The table below gives the elastic constant C12 and density of 16 crystals that contain aluminium, as calculated with r2SCAN in the unnamed code.

| crystal | structure | C12 (GPa) | density (g/cm³) |
|---|---|---|---|
| Mo2AlC | P-6m2 | 192 | 7.3 |
| Al3InO6 | R3 | 169 | 5.1 |
| LuSc2AlO6 | R3 | 162 | 5.7 |
| Al2CuRh | Heusler | 157 | 7.0 |
| Cs2AlCuBr6 | Fm-3m | 146 | 4.7 |
| Al3InO6 | R-3 | 144 | 4.8 |
| LaSc2AlO6 | R3 | 134 | 4.9 |
| ScAl3Ga2N6 | P3m1 | 124 | 4.3 |
| AlGaAu2O4 | R-3m | 105 | 9.9 |
| HfAl2W3C2 | P3m1 | 102 | 12.1 |
| Nb3Al2WC2 | P3m1 | 98 | 7.9 |
| AlGa2 | fluorite | 58 | 4.8 |
| Zn2AlAgTe4 | I-42m | 39 | 5.4 |
| ZnAlInSe4 | I-4 | 35 | 4.8 |
| ZnAlSbSe | R3m | 34 | 4.6 |
| AlGa3Sb4 | P-4m2 | 19 | 5.2 |

At the upper end of the range in elastic constant C12 stands Mo2AlC, with 192 GPa. At the lower end stands AlGa3Sb4, with 19 GPa. For the crystals listed, knowledge of the elastic constant C12 gives little indication of the density. A mean elastic constant C12 of 36 GPa is found for the 3 crystals that contain zinc, and one of 124 GPa for all other crystals in the table.